Calculated formation energy, mean nearest-neighbour distance and band gap of crystals of space group R3

Below are the formation energy, mean nearest-neighbour distance and band gap of 13 crystals of space group R3. The values are results of PBE calculations carried out with VASP.

| crystal | formation energy (eV/atom) | mean nearest-neighbour distance (Å) | band gap (eV) |
|---|---|---|---|
| Al3Pd4Sn | -0.757 | 2.605 | 0.0 |
| InCuGeSnO6 | -1.324 | 1.998 | 0.0 |
| Y2AlInO6 | -2.852 | 2.041 | 3.4 |
| LuSc2AlO6 | -3.342 | 2.006 | 4.4 |
| YGa2BiO6 | -2.067 | 2.044 | 2.8 |
| LiTa2AuO6 | -2.188 | 2.008 | 1.5 |
| Co3IrSi4 | -0.588 | 2.345 | 0.0 |
| FeCu3Si4 | 0.052 | 2.419 | 0.0 |
| LaYCr2O6 | -2.784 | 2.048 | 1.5 |
| Al5Cu5Ru2 | -0.199 | 2.540 | 0.0 |
| ZrTiZn2O6 | -2.459 | 1.981 | 3.3 |
| LaFe2SbO6 | -1.784 | 2.008 | 0.0 |
| VCo3Si3Ge | -0.372 | 2.323 | 0.0 |

- A larger band gap usually goes together with a lower formation energy in this table.
- This does not hold for YGa2BiO6 and LaYCr2O6: YGa2BiO6 has the larger band gap of the two, 2.8 eV compared with 1.5 eV, while its formation energy of -2.067 eV/atom is higher than the -2.784 eV/atom of LaYCr2O6.
- The formation energy ranges from -3.342 eV/atom for LuSc2AlO6 to 0.052 eV/atom for FeCu3Si4.
- The mean formation energy is -2.350 eV/atom for the 8 crystals that contain oxygen and -0.373 eV/atom for all other crystals in the table.